### Calculated band gap, lattice parameter a and formation energy for crystals of space group P31m that contain sulfur

The table lists the band gap, lattice parameter a and formation energy of 9 crystals of space group P31m that contain sulfur, calculated with PBE+D3(BJ) in the unnamed plane-wave code. Mean atomic masses come from the chemical formulas, not from the calculations.

| crystal | band gap (eV) | a (Å) | mean atomic mass (u) | formation energy (eV/atom) |
|---|---|---|---|---|
| Ga9In3TeSe2S9 | 1.02 | 6.46 | 64 | -0.6055 |
| Al5GaIn6Se6S6 | 1.13 | 6.56 | 65 | -0.6175 |
| Ga12Te9SeS2 | 0.40 | 6.90 | 89 | -0.3634 |
| Hf3Sn3TeSe5S6 | 0.28 | 6.45 | 89 | -0.9273 |
| Ga12Te9Se2S | 0.36 | 6.92 | 91 | -0.3586 |
| Hf3Sn3Te5SeS6 | 0.00 | 6.57 | 100 | -0.7726 |
| Hf3Se5S | 0.36 | 6.41 | 107 | -1.3886 |
| Pt6Te6SeS5 | 0.00 | 6.66 | 121 | -0.3671 |
| Pt6Te6Se5S | 0.00 | 6.76 | 131 | -0.3672 |

Broadly, a higher mean atomic mass goes with a smaller band gap in this set. Despite a mean atomic mass of 91 u, higher than the 89 u of Hf3Sn3TeSe5S6, Ga12Te9Se2S has a band gap of 0.36 eV, which is larger than the 0.28 eV of Hf3Sn3TeSe5S6. The 4 crystals that contain gallium have a mean band gap of 0.73 eV, the others 0.13 eV. Band gaps calculated with PBE+D3(BJ) are usually smaller than measured ones.